For 10 crystals of space group P-43m that contain germanium, the table gives the density, volume per atom and band gap, all calculated in VASP 6.6.1 at the revTPSS level.

```
crystal,density (g/cm³),volume per atom (Å³),band gap (eV)
TaSi3Ge4,5.1,22.697,0.0
Nb4Co4Si3Ge,7.3,14.564,0.9
Hf3GeO8,9.6,10.587,4.4
GeSn3C4,6.5,15.149,1.0
Ge5Sn3,5.4,27.479,0.0
Nb4Co4SiGe3,8.0,14.763,1.1
Si3Ge4Sn,4.4,23.182,0.2
Si5Ge3,3.5,21.154,0.4
Si3Ge5,4.2,21.928,0.4
TiSi3Ge4,3.9,22.573,0.4
```

The band gap and the volume per atom mostly move in opposite directions, so a larger band gap usually means a smaller volume per atom. GeSn3C4 and Nb4Co4Si3Ge go against the trend. With 1.0 eV against 0.9 eV, GeSn3C4 has the larger band gap, yet its volume per atom of 15.149 Å³ is larger than the 14.564 Å³ of Nb4Co4Si3Ge. Ge5Sn3 comes out on top for volume per atom with 27.479 Å³, while Hf3GeO8 sits at the bottom with 10.587 Å³.